### Mean nearest-neighbour distance, Poisson's ratio and formation energy for a set of crystals of space group F-43m

In the table below are the mean nearest-neighbour distance, Poisson's ratio and formation energy of 11 crystals of space group F-43m. These values were not taken from elsewhere but calculated by us with SevenNet-l3i5 in SevenNet 0.13.0. We list the mean atomic mass only for reference, since it follows from the chemical formula and not from the calculations. Calculations of this kind do not show whether all of these crystals can actually be made, and some of them exist only on paper.

```
crystal,mean nearest-neighbour distance (Å),Poisson's ratio,mean atomic mass (u),formation energy (eV/atom)
Zn4SiSnO8,1.901,0.3838,38.3,-1.636
MgZnAl4O8,1.939,0.2839,23.3,-2.809
MgGa4CdO8,2.032,0.3382,38.8,-1.869
MgSc4ZnO8,2.068,0.2928,28.4,-3.095
BaSrScTaO6,2.200,0.2570,54.7,-3.184
AlW4S8,2.345,0.3398,78.4,-0.705
LiBeCuIr,2.427,0.3652,67.9,-0.189
VFeIrGe,2.580,0.3849,92.9,-0.232
MnCoNiPb,2.651,0.3828,94.9,0.144
CsRbHfCl6,2.751,0.3251,67.7,-2.055
Na2AlIn,3.128,0.3672,46.9,-0.031
```

The Poisson's ratio ranges from 0.2570 for BaSrScTaO6 up to 0.3849 for VFeIrGe. On the whole, crystals with a higher formation energy also tend to have a higher Poisson's ratio, although the trend is not without exceptions. This tendency does not hold everywhere. LiBeCuIr has a higher formation energy than Zn4SiSnO8 (-0.189 eV/atom against -1.636 eV/atom), yet its Poisson's ratio of 0.3652 is lower than the 0.3838 of Zn4SiSnO8. With a formation energy of 0.144 eV/atom against -0.232 eV/atom for VFeIrGe, MnCoNiPb too has the higher formation energy of its pair, and yet its Poisson's ratio, at 0.3828, is lower than the 0.3849 found for VFeIrGe.